Films that contain silver: work function and density of states near the Fermi level

This table gives calculated work function and density of states near the Fermi level for 7 films that contain silver. The method is PBE+D3(BJ), and the calculations were done in CP2K 2026.2. The structures come from an earlier relaxation with PBE.

```
crystal,crystal structure,film,work function (eV),DOS within 0.2 eV of the Fermi level (states/eV per atom)
Ag3Sn(100),Pmmn,4.9 Å,4.38,0.528
In4CuAg(100),I422,10.3 Å,3.84,0.493
SrAg2(110),Imma,8.2 Å,3.24,0.487
Ag3Au(111),–,"7 Å, Ag at the surface",4.76,0.484
InAg3(111),Cu3Au type,7.3 Å,4.35,0.441
Mg2AgAu(111),–,"7 Å, Mg at the surface",4.27,0.365
Cd2AgAu(111),–,"7 Å, Cd at the surface",4.10,0.322
```

The density of states near the Fermi level is highest for Ag3Sn(100), at 0.528 states/eV per atom, and lowest for Cd2AgAu(111), at 0.322 states/eV per atom. Knowing the work function of a crystal here says little about its density of states near the Fermi level. Splitting the table helps here. The 3 crystals that contain gold have a mean density of states near the Fermi level of 0.390 states/eV per atom, the others one of 0.487 states/eV per atom.